For 7 crystals of space group P4/nmm that contain fluorine, the lattice parameter c and band gap were calculated with PBE+D3(BJ), using GPAW, and are given in the following table. Unlike the other columns, the mean atomic mass is obtained from the formula and not from calculation. Band gaps calculated with PBE+D3(BJ) are usually smaller than measured ones.

| crystal | mean atomic mass (u) | c (Å) | band gap (eV) |
|---|---|---|---|
| In2BiF | 114 | 12.31 | 0.000 |
| BaAuTeF | 120 | 9.20 | 0.735 |
| BaAgTeF | 98 | 9.58 | 1.628 |
| SrIF | 78 | 8.72 | 4.397 |
| BaSnF4 | 55 | 10.87 | 3.518 |
| BaCuTeF | 87 | 9.35 | 0.937 |
| BaLiTeF | 73 | 9.64 | 2.617 |

Crystals with a larger band gap tend to have a lower mean atomic mass. A counterexample is provided by BaAuTeF and In2BiF. The band gap is 0.735 eV for BaAuTeF and 0.000 eV for In2BiF, so that of BaAuTeF is larger. The mean atomic mass is 120 u for BaAuTeF and 114 u for In2BiF, so that of BaAuTeF is higher. The band gap ranges from 0.000 eV for In2BiF to 4.397 eV for SrIF. The series BaCuTeF 0.937 eV, BaAgTeF 1.628 eV, BaAuTeF 0.735 eV differs in one element only, taken from successive periods of the same group. The band gap is not monotonic along it.